The following values of maximum atomic spin moment and substitution energy for 7 point defects in crystals that contain nickel are calculated, not measured. The calculations used PBEsol as implemented in the unnamed plane-wave code.

```
crystal  crystal structure                            defect  max. spin moment of an atom (μB)  substitution energy (eV)
NiBr2                    –  S-doped, sheet, cell of 36 atoms                              1.35                     1.023
Al2NiO4             spinel        Bi-doped, cell of 28 atoms                              1.43                     0.677
CoNiCu4               R-3m        Pt-doped, cell of 24 atoms                              1.48                    −0.361
Fe2Ni                 Immm        Al-doped, cell of 27 atoms                              2.55                    −0.791
FeNi                P4/mmm        Al-doped, cell of 32 atoms                              2.56                    −1.106
FeCoNi                Imm2        Pt-doped, cell of 27 atoms                              2.59                    −0.175
FeNi3           Cu3Au type        Zr-doped, cell of 32 atoms                              2.93                    −0.871
```

Of the crystals listed, S-doped NiBr2 has the highest substitution energy (1.023 eV) and Al-doped FeNi the lowest (−1.106 eV). The maximum atomic spin moment and the substitution energy tend to move in opposite directions across the table. Pt-doped FeCoNi and Al-doped Fe2Ni run against this trend. The substitution energy of Pt-doped FeCoNi is higher (−0.175 eV versus −0.791 eV), while its maximum atomic spin moment is larger (2.59 μB versus 2.55 μB). Splitting the table, the 4 crystals that contain iron give a mean substitution energy of −0.736 eV, while the others give 0.446 eV. Defect energies are given for neutral defects, with atoms exchanged with the pure elements.